### Crystals of space group Pmma: calculated maximum atomic spin moment and band gap on the k-point mesh

For 11 crystals of space group Pmma we collect here the maximum atomic spin moment and band gap on the k-point mesh, obtained from calculations with r2SCAN in VASP. Before these calculations, all structures were relaxed with PBE+U. A gap below 0.1 eV counts as zero.

```
crystal     max. spin moment of an atom (μB)  gap on the k-point mesh (eV)
CsIn2FeF10                              4.29                          2.69
CsMn2InF10                              3.88                          0.00
RbCr3F10                                2.86                          1.57
MnPdO3                                  4.29                          0.10
RbScCo2F10                              3.17                          1.11
CsScMn2F10                              3.88                          0.00
KV2InF10                                1.86                          1.69
BaVF5                                   1.87                          0.97
CsScFe2F10                              4.27                          2.84
V2AgO4                                  1.74                          0.00
KCrIn2F10                               2.88                          2.65
```

The maximum atomic spin moment does not follow the band gap on the k-point mesh in any recognisable way across this set. For the 3 crystals that contain manganese, the band gap on the k-point mesh averages 0.03 eV. The other crystals in the table average 1.69 eV.